The table below lists the density of states near the Fermi level, substitution energy, distance to the site's neighbours and change in volume per atom of 13 sulfur-doped crystals, all calculated with r2SCAN in the unnamed code.

\begin{tabular}{lrrrrrr}
\hline
crystal & crystal structure & defect & DOS within 0.4 eV of the Fermi level (states/eV per atom) & substitution energy (eV) & mean distance to neighbours (Å) & change in volume (\%) \\
\hline
HfP & P6\_3/mmc & S-doped, cell of 32 atoms & 0.29 & 0.011 & 2.576 & -0.264 \\
Ag4TeSe5 & I4/m & S-doped, cell of 30 atoms & 0.46 & 0.052 & 2.751 & -0.500 \\
MoN & P6\_3/mmc & S-doped, cell of 32 atoms & 0.43 & 2.005 & 2.312 & 2.885 \\
RuO3 & P6\_322 & S-doped, cell of 24 atoms & 0.48 & 0.623 & 1.960 & 4.459 \\
TiC & rock salt & S-doped, cell of 54 atoms & 0.17 & -0.423 & 2.318 & 1.727 \\
Ti2N & I4\_1/amd & S-doped, cell of 30 atoms & 0.49 & 2.571 & 2.248 & 3.462 \\
Sc3InO & Pm-3m & S-doped, cell of 35 atoms & 0.70 & 3.012 & 2.389 & 3.481 \\
SrCu4As2 & R-3m & S-doped, cell of 28 atoms & 0.21 & -0.280 & 2.419 & -0.609 \\
Pd3P & Pnma & S-doped, cell of 32 atoms & 0.37 & 1.261 & 2.460 & 0.493 \\
Ti2O & CdI2 type & S-doped, cell of 27 atoms & 0.40 & 4.020 & 2.272 & 3.791 \\
AuSnSb & P2\_13 & S-doped, cell of 24 atoms & 0.36 & -0.243 & 2.697 & -1.137 \\
TaC & rock salt & S-doped, cell of 54 atoms & 0.31 & 1.419 & 2.454 & 1.691 \\
Pt3Te4 & R-3m & S-doped, cell of 28 atoms & 0.32 & 0.293 & 2.496 & -1.204 \\
\hline
\end{tabular}

Broadly speaking, where the change in volume per atom is larger, the distance to the site's neighbours is smaller. Not every pair follows this. The distance to the site's neighbours of S-doped Ag4TeSe5 (2.751 Å) is larger than that of S-doped Pt3Te4 (2.496 Å), even though S-doped Ag4TeSe5 has a larger change in volume per atom, −0.500 % against −1.204 %. The change in volume per atom ranges from −1.204 % for S-doped Pt3Te4 up to 4.459 % for S-doped RuO3. If we pick out the 3 crystals that contain oxygen, their average change in volume per atom is 3.910 %. For the others, it is 0.654 %. We treat the defects as neutral, and the energies assume that atoms are exchanged with the pure elements.